### Results for crystals of four elements: band gap and effective electron mass

For 12 crystals of four elements, we calculated band gap and effective electron mass with SCAN as implemented in VASP 6.6.1, and the results are collected below. For the structures, we relied on a prior relaxation with r2SCAN. The mean atomic mass column is not a result of the calculations but follows from the formula.

```
crystal	structure	band gap (eV)	electron mass (mₑ)	mean atomic mass (u)
LaHfNO2	I2_12_12_1	2.84	0.65	72.68
Ba2ZrTiO6	P4/mmm	2.71	0.66	50.97
LaZrNO2	I2_12_12_1	2.66	0.67	55.23
SiGe2SnO8	Pmmn	2.45	0.28	35.00
HfSi2GeO8	Pmmm	2.25	0.49	36.27
Ba3HfSn2O9	P4/mmm	2.12	0.27	64.79
Si3Ge2PbN8	Pm	1.73	0.44	39.20
MgZn2CdTe4	P-4m2	1.52	0.12	97.23
Zn2Cd3HgS6	Cm	1.26	0.14	71.75
HgSnH2O4	Pmc2_1	0.54	0.24	48.16
AlIn4As3P2	R3m	0.45	0.04	77.30
Pb5TeSe2S2	I-4m2	0.34	0.57	138.57
```

Looking at the band gap, LaHfNO2 sits at the top with 2.84 eV, while Pb5TeSe2S2 is at the bottom with 0.34 eV. If you compare crystals two at a time, the one with the larger effective electron mass mostly also has the larger band gap. The tendency does not hold for Pb5TeSe2S2 and Ba3HfSn2O9. The effective electron mass is 0.57 mₑ for Pb5TeSe2S2 and 0.27 mₑ for Ba3HfSn2O9, while the band gap is 0.34 eV and 2.12 eV respectively, so the band gap of Pb5TeSe2S2 is smaller. The 7 crystals that contain oxygen have a mean band gap of 2.22 eV, and the others one of 1.06 eV.